# Computed values of density, bulk modulus and mean nearest-neighbour distance for crystals that contain barium

The table below contains 15 crystals that contain barium, together with their density, bulk modulus and mean nearest-neighbour distance as calculated in Quantum ESPRESSO with PBEsol.

| crystal | structure | density (g/cm³) | bulk modulus (GPa) | mean nearest-neighbour distance (Å) |
|---|---|---|---|---|
| BaMoO4 | I4_1/a | 4.996 | 64.08 | 1.9329 |
| BaSiO3 | cubic perovskite | 6.518 | 200.71 | 2.0511 |
| KBa2BrO6 | Fm-3m | 5.464 | 86.77 | 2.1010 |
| BaSrZrTiO6 | F-43m | 5.772 | 173.53 | 2.1548 |
| BaCaSn2O6 | Fm-3m | 6.256 | 157.12 | 2.2077 |
| Ba2ZrPbO6 | Fm-3m | 7.348 | 142.51 | 2.2628 |
| Ba6GeO8 | Fm-3m | 5.680 | 82.71 | 2.3615 |
| Ba2MgWS6 | Fm-3m | 4.976 | 67.89 | 2.5810 |
| BaClF | P4/nmm | 4.664 | 47.69 | 2.8150 |
| BaCa3S4 | Pm-3m | 3.168 | 56.05 | 2.9347 |
| BaPt2 | cubic Laves | 14.191 | 126.15 | 2.9552 |
| BaPb3Se4 | Pm-3m | 7.388 | 49.12 | 3.1140 |
| Ba4Se3O | Pm-3m | 5.127 | 43.78 | 3.1906 |
| Ba2Si | Pnma | 4.606 | 25.66 | 3.2742 |
| Ba3Zn2Cd | P-3m1 | 5.466 | 24.81 | 3.4798 |

The bulk modulus is highest for BaSiO3, at 200.71 GPa, and lowest for Ba3Zn2Cd, at 24.81 GPa. In most cases, the crystals with a higher bulk modulus are those with a smaller mean nearest-neighbour distance. The tendency does not hold for every pair. For Ba2ZrPbO6, the bulk modulus is higher than for BaMoO4 (142.51 GPa and 64.08 GPa), but the mean nearest-neighbour distance is larger (2.2628 Å and 1.9329 Å). Similarly, BaPt2 and Ba2MgWS6 do not conform. The bulk modulus of BaPt2, 126.15 GPa, is higher than the 67.89 GPa of Ba2MgWS6. Even so, the mean nearest-neighbour distance of BaPt2 (2.9552 Å) is larger than that of Ba2MgWS6 (2.5810 Å). Separating the 8 crystals that contain oxygen from the rest gives a mean bulk modulus of 118.90 GPa for the former and 56.77 GPa for the latter.